I calculated the effective electron mass and Young's modulus of 10 crystals that contain silicon with PBEsol, using VASP, and collected the results in the table below.

```
crystal     structure  electron mass (mₑ)  Young's modulus (GPa)
Si3GeSn2N8        R3m                0.24                  373.1
Mg2SiSnO6          R3                0.37                  243.6
Si3N4           Fd-3m                0.38                  599.3
ZrSi2SnO8       I-4m2                0.43                  247.4
HfSi3Ge2N8         C2                0.44                  238.0
TiSi3C4         P-43m                0.45                  277.8
HfSi5N8         F-43m                0.49                  368.7
SiO2         P4_32_12                0.54                   61.5
ThHfSi2O8       I-4m2                1.70                  205.9
ZrHfTiSiO8        I-4                2.33                  121.4
```

In this table ZrHfTiSiO8 reaches the largest effective electron mass, 2.33 mₑ, while Si3GeSn2N8 has the smallest effective electron mass, 0.24 mₑ. Crystals with a higher Young's modulus mostly have a smaller effective electron mass.

Compare HfSi5N8 with Mg2SiSnO6. With 368.7 GPa against 243.6 GPa, HfSi5N8 has a higher Young's modulus, yet its effective electron mass of 0.49 mₑ is larger than the 0.37 mₑ of Mg2SiSnO6. Of the crystals in the table, 4 contain hafnium. Their mean effective electron mass is 1.24 mₑ, while the others average 0.40 mₑ.